Maximum zone-centre phonon frequency without LO shift and elastic constant C12 for a set of crystals that contain titanium

The table below lists the maximum zone-centre phonon frequency without LO shift and elastic constant C12 of 10 crystals that contain titanium, calculated with PET-OMat-S in UPET. The column with the mean atomic mass was not calculated in the simulations but taken from the formula of each crystal.

| crystal | max. phonon at Γ, no LO shift (cm⁻¹) | C12 (GPa) | mean atomic mass (u) |
|---|---|---|---|
| TiVO4 (I-4m2) | 594.34 | 334.41 | 27.13 |
| Ti2SiCN2 (P3m1) | 748.50 | 535.13 | 27.31 |
| HfTi4C2N3 (R3m) | 671.57 | 146.12 | 43.60 |
| Hf2TiNb2C5 (I4mm) | 676.17 | 162.74 | 65.07 |
| TiCo2Mo (Heusler) | 232.19 | 164.88 | 65.42 |
| TiMoGe (P3m1) | 312.74 | 87.76 | 72.15 |
| TiTa3B4 (Pm-3m) | 620.08 | 91.77 | 79.24 |
| YTiSn (P4/nmm) | 215.59 | 69.44 | 85.16 |
| Ti2TaAlRu4 (P4/mmm) | 357.93 | 152.43 | 88.49 |
| Ti2Ta (cubic Laves) | 354.76 | 101.85 | 92.23 |

In most cases, the crystals whose mean atomic mass is higher are those whose elastic constant C12 is lower. One exception is Ti2TaAlRu4, whose mean atomic mass of 88.49 u is higher than the 72.15 u of TiMoGe, whilst its elastic constant C12, 152.43 GPa, is higher than 87.76 GPa. Averaged over the 3 crystals that contain carbon, the elastic constant C12 comes to 281.33 GPa. The other crystals average 143.22 GPa.